Table of volume per atom and formation energy for crystals that contain tin

For 10 crystals that contain tin, the table lists volume per atom and formation energy as calculated at the r2SCAN level in VASP 6.6.1.

```
crystal	structure	volume per atom (Å³)	formation energy (eV/atom)
BaZr2SnO6	I-42m	14.37	-3.11
SnSiO3	R3m	10.16	-1.89
ZnAl2SnN4	Pm	11.93	-0.82
Sn4TeSe2S5	Cm	25.96	-0.41
Ni3Cu3Sn2	Pmm2	13.21	-0.05
Ge4SnPb	I-4m2	27.74	0.13
Si2Sn	Cm	24.72	0.15
GeSn3Pb4	Cm	36.87	0.15
Si3Sn	Fmm2	24.68	0.21
Ge3Sn2Pb7	P3m1	35.52	0.22
```

Where the volume per atom is larger, the formation energy tends to be higher too. Ge4SnPb and Si3Sn go against this: Ge4SnPb has the larger volume per atom of the two (27.74 Å³ against 24.68 Å³), yet its formation energy is lower (0.13 eV/atom against 0.21 eV/atom). Another case I noted: the volume per atom of BaZr2SnO6 is larger than that of ZnAl2SnN4 (14.37 Å³ and 11.93 Å³), while its formation energy, at -3.11 eV/atom, is lower than the -0.82 eV/atom I obtained for ZnAl2SnN4.